The following table contains calculated values: the degree of spin polarisation near the Fermi level and maximum atomic spin moment of 14 crystals that contain bismuth, obtained with r2SCAN in the unnamed plane-wave code. All structures were first relaxed with PBEsol, and the calculations were then performed on them.

\begin{tabular}{lrrr}
\hline
crystal & structure & degree of spin polarisation (\%) & max. spin moment of an atom (μB) \\
\hline
KCrBiO3 & Imm2 & 25.81 & 2.441 \\
TiNiBi2Te6 & R3 & 5.45 & 1.081 \\
CaMnBi2 & P4/nmm & 29.94 & 4.032 \\
MnCdBi2 & P4/nmm & 22.74 & 3.919 \\
In2Co3Pd3Bi2 & Pmm2 & 16.64 & 1.737 \\
LiMnBi2 & P4/nmm & 28.62 & 3.932 \\
BiFeO3 & R3c & 28.40 & 3.733 \\
MnCrBi2 & Pnnm & 33.41 & 3.872 \\
In2Co3Ag3Bi2 & Pmm2 & 29.69 & 1.590 \\
SrVBi2 & I4/mmm & 78.00 & 2.721 \\
Al2RuBiO6 & R3 & 99.98 & 0.580 \\
In2Co3Cu3Bi2 & Pmm2 & 35.73 & 1.554 \\
GaFe2BiO6 & R3 & 19.25 & 3.857 \\
PrBi2IO4 & P4/mmm & 83.94 & 1.887 \\
\hline
\end{tabular}

The maximum atomic spin moment ranges from 0.580 μB for Al2RuBiO6 to 4.032 μB for CaMnBi2. No clear connection between the degree of spin polarisation near the Fermi level and the maximum atomic spin moment can be seen among these crystals.

Separating the 4 crystals that contain manganese from the others gives mean maximum atomic spin moments of 3.939 μB and 2.118 μB, respectively. CaMnBi2 and In2Co3Ag3Bi2 have nearly the same degree of spin polarisation near the Fermi level (29.94 % and 29.69 %) but clearly different maximum atomic spin moments: 4.032 μB and 1.590 μB.